## A table of crystals of space group P3m1 with their minimum direct gaps

The table below lists the minimum direct gaps of 10 crystals of space group P3m1, as calculated with LAK in VASP. It should be mentioned that the crystal structures had been relaxed with PBEsol before these values were calculated. It should be kept in mind that the mean atomic mass follows from the formula alone and is not a computed result.

```
crystal,minimum direct gap (eV),mean atomic mass (u)
Zn3Hg3Se5S,0.234,102.1
AlGaSbP,0.875,62.4
MgGeN2,0.959,31.2
InAlN2,1.319,42.5
GaIn2P3,1.447,65.4
MgZn3O4,1.884,35.6
Al4GaInN6,2.160,31.4
CdPbSeS,2.172,107.7
Y3ScAl4In4N12,2.403,43.6
CsRbTiF6,5.634,42.2
```

No clear tendency links the minimum direct gap with the mean atomic mass in this set of crystals. The minimum direct gap is largest for CsRbTiF6, which reaches 5.634 eV, and smallest for Zn3Hg3Se5S, which has 0.234 eV. With minimum direct gaps of 2.160 eV and 2.172 eV, Al4GaInN6 and CdPbSeS are almost alike in this respect, yet the mean atomic mass is 31.4 u for the one and 107.7 u for the other.